Calculated elastic constant C12, shear modulus, transverse speed of sound and mean nearest-neighbour distance for crystals of three elements

The following table gives calculated elastic constant C12, shear modulus, transverse speed of sound and mean nearest-neighbour distance for 7 crystals of three elements. The calculations used HSE06 and were carried out with the unnamed plane-wave code.

| crystal | structure | C12 (GPa) | shear modulus (GPa) | transverse speed of sound (km/s) | mean nearest-neighbour distance (Å) |
|---|---|---|---|---|---|
| Ba3GaO | Pm-3m | 26 | 15 | 1.72 | 2.95 |
| MnZnF6 | Fm-3m | 44 | 36 | 3.20 | 1.83 |
| InCuSn | half-Heusler | 46 | 25 | 1.81 | 2.77 |
| InAuSn | half-Heusler | 57 | 18 | 1.37 | 2.88 |
| Ti3C2N | I4/mmm | 140 | 230 | 6.68 | 2.13 |
| NiPt2Sn | P4/mmm | 164 | 82 | 2.29 | 2.77 |
| CaSiO3 | cubic perovskite | 170 | 170 | 6.32 | 1.93 |

Across the table, the mean nearest-neighbour distance mostly falls as the transverse speed of sound rises, though not in every case. The tendency does not hold for Ti3C2N and MnZnF6. Although the transverse speed of sound of Ti3C2N is higher (6.68 km/s compared with 3.20 km/s), its mean nearest-neighbour distance, 2.13 Å, is larger than that of MnZnF6, 1.83 Å. The mean nearest-neighbour distance ranges from 1.83 Å for MnZnF6 to 2.95 Å for Ba3GaO.